The table below lists the Poisson's ratio, entropy at 298 K and transverse speed of sound of 13 crystals of space group P4/mmm, as calculated with PET-OMAD-S in UPET.

```json
[
  {"crystal": "SrPbF4", "Poisson's ratio": 0.349, "entropy at 298 K (J/(K·mol of atoms))": 32.7, "transverse speed of sound (km/s)": 2.00},
  {"crystal": "Mg2AgAu", "Poisson's ratio": 0.326, "entropy at 298 K (J/(K·mol of atoms))": 38.6, "transverse speed of sound (km/s)": 1.90},
  {"crystal": "RuOsSi2", "Poisson's ratio": 0.301, "entropy at 298 K (J/(K·mol of atoms))": 26.0, "transverse speed of sound (km/s)": 3.25},
  {"crystal": "Al2Mo", "Poisson's ratio": 0.292, "entropy at 298 K (J/(K·mol of atoms))": 25.8, "transverse speed of sound (km/s)": 3.48},
  {"crystal": "RbKBr2", "Poisson's ratio": 0.282, "entropy at 298 K (J/(K·mol of atoms))": 52.1, "transverse speed of sound (km/s)": 1.53},
  {"crystal": "RbKCl2", "Poisson's ratio": 0.272, "entropy at 298 K (J/(K·mol of atoms))": 45.5, "transverse speed of sound (km/s)": 1.90},
  {"crystal": "RbKF2", "Poisson's ratio": 0.267, "entropy at 298 K (J/(K·mol of atoms))": 38.2, "transverse speed of sound (km/s)": 2.20},
  {"crystal": "MnFe", "Poisson's ratio": 0.266, "entropy at 298 K (J/(K·mol of atoms))": 26.2, "transverse speed of sound (km/s)": 4.12},
  {"crystal": "BaSrTe2", "Poisson's ratio": 0.261, "entropy at 298 K (J/(K·mol of atoms))": 48.9, "transverse speed of sound (km/s)": 1.88},
  {"crystal": "Sc2AsP", "Poisson's ratio": 0.248, "entropy at 298 K (J/(K·mol of atoms))": 26.9, "transverse speed of sound (km/s)": 3.58},
  {"crystal": "VPt", "Poisson's ratio": 0.246, "entropy at 298 K (J/(K·mol of atoms))": 31.2, "transverse speed of sound (km/s)": 3.24},
  {"crystal": "K2HCl", "Poisson's ratio": 0.241, "entropy at 298 K (J/(K·mol of atoms))": 36.0, "transverse speed of sound (km/s)": 2.42},
  {"crystal": "Na2HF", "Poisson's ratio": 0.154, "entropy at 298 K (J/(K·mol of atoms))": 22.5, "transverse speed of sound (km/s)": 3.58}
]
```

Across the table, crystals with a higher transverse speed of sound mostly have a lower entropy at 298 K, although the link is not strict. Not every pair fits the tendency. The transverse speed of sound of MnFe (4.12 km/s) is higher than that of Al2Mo (3.48 km/s), but the entropy at 298 K of MnFe, 26.2 J/(K·mol of atoms), is higher than the 25.8 J/(K·mol of atoms) found for Al2Mo. The tendency is broken by Sc2AsP and RuOsSi2 as well, since Sc2AsP has the higher transverse speed of sound (3.58 km/s against 3.25 km/s) while its entropy at 298 K, 26.9 J/(K·mol of atoms), is higher than the 26.0 J/(K·mol of atoms) of RuOsSi2. The series RbKF2 38.2 J/(K·mol of atoms), RbKCl2 45.5 J/(K·mol of atoms), RbKBr2 52.1 J/(K·mol of atoms) differs in a single element that descends one group, and along it the entropy at 298 K goes up each time.